This table holds the mean nearest-neighbour distance and band gap of 7 single layers that contain sulfur. The numbers come from r2SCAN calculations run in VASP 6.6.1.

| crystal | mean nearest-neighbour distance (Å) | band gap (eV) |
|---|---|---|
| W2MoS6 | 2.4076 | 1.74 |
| W4Se7S | 2.4869 | 1.67 |
| CrSBr | 2.4312 | 0.94 |
| Sc2As2Te5S | 2.6442 | 0.44 |
| TaMoSeS3 | 2.4505 | 0.00 |
| Ga2AgSbS5 | 2.3881 | 0.00 |
| Nb2TeS3 | 2.5251 | 0.00 |

Sc2As2Te5S has the largest mean nearest-neighbour distance in the table, with 2.6442 Å. Ga2AgSbS5 has the smallest mean nearest-neighbour distance, with 2.3881 Å. Plot mean nearest-neighbour distance against band gap for these crystals. The points show no clear pattern.